Computed net spin moment per atom, lattice parameter b and volume per atom across crystals of space group Immm that contain silver

Calculations with PBE+U in VASP 6.6.1 give the net spin moment per atom, lattice parameter b and volume per atom shown here. The set holds 6 crystals of space group Immm that contain silver. The formula fixes the mean atomic mass. It is not an output of the calculations.

| crystal | mean atomic mass (u) | net moment per atom (μB) | b (Å) | volume per atom (Å³) |
|---|---|---|---|---|
| V4Cu3AgO12 | 35 | 0.001 | 7.41 | 10.1 |
| MnAgF5 | 37 | 0.429 | 6.64 | 15.0 |
| Gd3ZnGa8Ag2 | 94 | 1.550 | 9.52 | 19.4 |
| Gd3Ag4Ge4 | 109 | 0.000 | 7.16 | 20.9 |
| Gd4Sc5Ag5Ge8 | 90 | 1.390 | 10.05 | 21.0 |
| EuIn6Ag6 | 114 | 0.554 | 9.90 | 22.1 |

Of all the crystals here, Gd4Sc5Ag5Ge8 has the largest lattice parameter b. Its value is 10.05 Å. The smallest lattice parameter b is that of MnAgF5, 6.64 Å. There is a tendency here. Crystals with a larger net spin moment per atom mostly show a larger lattice parameter b too. MnAgF5 goes against this. Its net spin moment per atom is larger than that of V4Cu3AgO12, 0.429 μB against 0.001 μB. Yet its lattice parameter b is smaller: 6.64 Å against 7.41 Å.

A caution: some of these crystals exist only on paper. Calculations of this kind do not show which ones can be made.